Calculated mean nearest-neighbour distance and density for 8 crystals of space group Cm (PET-OMAD-S, UPET 0.3.1). The column of mean atomic mass was worked out from the formulae, not calculated.

```
crystal,mean atomic mass (u),mean nearest-neighbour distance (Å),density (g/cm³)
Zn3CdHg4Te8,133.23,2.72,6.91
ScNbSi2Te8,101.24,2.69,6.24
TaVF,83.63,2.14,10.36
Ga2SbP,73.05,2.44,5.05
Al3In5AsP7,59.17,2.45,4.14
Al4SbAs3,56.81,2.48,3.87
TaVO5,44.56,1.79,5.75
Al2GaPN2,30.45,1.98,3.78
```

There is a general tendency here for a larger mean nearest-neighbour distance to go with a higher mean atomic mass. Against the trend, Al4SbAs3 has a mean atomic mass of 56.81 u, lower than the 83.63 u of TaVF, even though its mean nearest-neighbour distance of 2.48 Å is larger than the 2.14 Å of TaVF. Zn3CdHg4Te8 has the largest mean nearest-neighbour distance, at 2.72 Å. TaVO5 has the smallest, at 1.79 Å.